### Calculated minimum direct gaps for crystals of space group P4/mmm

Below are 9 crystals of space group P4/mmm. Their minimum direct gaps come from PBE calculations carried out in CP2K 2026.2. The mean atomic mass was obtained from the chemical formula rather than from the calculations.

```json
[
  {"crystal": "LiMg6InO8", "mean atomic mass (u)": 24.7, "minimum direct gap (eV)": 2.506},
  {"crystal": "BaZr2SnO6", "mean atomic mass (u)": 53.4, "minimum direct gap (eV)": 3.080},
  {"crystal": "ScTlF4", "mean atomic mass (u)": 54.2, "minimum direct gap (eV)": 4.518},
  {"crystal": "Ca3PbF8", "mean atomic mass (u)": 40.0, "minimum direct gap (eV)": 4.667},
  {"crystal": "Sr2Hf3PbO9", "mean atomic mass (u)": 70.8, "minimum direct gap (eV)": 3.228},
  {"crystal": "LiGe2BiO6", "mean atomic mass (u)": 45.7, "minimum direct gap (eV)": 1.435},
  {"crystal": "CsZr2BiO6", "mean atomic mass (u)": 62.0, "minimum direct gap (eV)": 2.557},
  {"crystal": "CsYSn2O6", "mean atomic mass (u)": 55.5, "minimum direct gap (eV)": 1.095},
  {"crystal": "YScAl2O6", "mean atomic mass (u)": 28.4, "minimum direct gap (eV)": 2.504}
]
```

The minimum direct gap ranges from 1.095 eV for CsYSn2O6 to 4.667 eV for Ca3PbF8. No clear link between minimum direct gap and mean atomic mass can be seen in these values.